### Calculated maximum atomic spin moment, maximum gap near the Fermi level and change in volume per atom of point defects in crystals that contain zinc

This table contains 6 point defects in crystals that contain zinc together with their maximum atomic spin moment, maximum gap near the Fermi level and change in volume per atom, each calculated with r2SCAN as implemented in the unnamed code.

| crystal | crystal structure | defect | max. spin moment of an atom (μB) | max. gap near the Fermi level (eV) | change in volume (%) |
|---|---|---|---|---|---|
| ZnF2 | Pbcn | 25% Cu | 0.8 | 1.6 | -0.52 |
| ZnAg2I4 | Pmn2_1 | Ga-doped, cell of 28 atoms | 0.3 | 1.1 | 0.92 |
| ZnS | zinc blende | 3.7% Rh | 1.7 | 1.0 | 0.25 |
| ZnGeN2 | Pna2_1 | Si-doped, cell of 32 atoms | 0.2 | 0.7 | 4.58 |
| ZnAlInO4 | Imma | Ni-doped, cell of 28 atoms | 0.8 | 0.6 | -3.59 |
| Zn3CdO4 | Pm | Ag-doped, −1.5% biaxial strain in the (001) plane, cell of 32 atoms | 0.3 | 0.2 | 0.45 |

For most pairs of crystals in the table, the one with the larger maximum atomic spin moment has the smaller change in volume per atom. Compared with Ni-doped ZnAlInO4, ZnS with 3.7% Rh has a larger maximum atomic spin moment (1.7 μB against 0.8 μB) and nevertheless a larger change in volume per atom (0.25 % against -3.59 %).